# Crystals of space group I4/mcm: mean nearest-neighbour distance and density

The mean nearest-neighbour distance and density of 8 crystals of space group I4/mcm were calculated with SCAN+rVV10 in VASP 6.6.1 and are gathered in the table that follows. The mean atomic mass needs no calculation of this kind, since it is fixed by the formula of each crystal.

| crystal | mean atomic mass (u) | mean nearest-neighbour distance (Å) | density (g/cm³) |
|---|---|---|---|
| Ti2Ni | 51.5 | 2.51 | 5.9 |
| SrHfO3 | 62.8 | 2.17 | 7.8 |
| AlGaSe2 | 63.7 | 2.57 | 4.5 |
| Zr2Ni | 80.4 | 2.69 | 7.4 |
| PbS2 | 90.4 | 2.40 | 6.4 |
| CoSn2 | 98.8 | 2.70 | 9.2 |
| Hf2Ni | 138.6 | 2.65 | 13.5 |
| CoPb2 | 157.8 | 2.81 | 13.0 |

Of the crystals in the table, CoPb2 has the largest mean nearest-neighbour distance, at 2.81 Å, and SrHfO3 has the smallest, at 2.17 Å. Crystals with a higher mean atomic mass tend to have a larger mean nearest-neighbour distance as well, though the trend is not strict. Not every pair follows it, however. For PbS2 the mean atomic mass is 90.4 u and for AlGaSe2 it is 63.7 u, so PbS2 has the higher mean atomic mass, but its mean nearest-neighbour distance of 2.40 Å is smaller than the 2.57 Å found for AlGaSe2.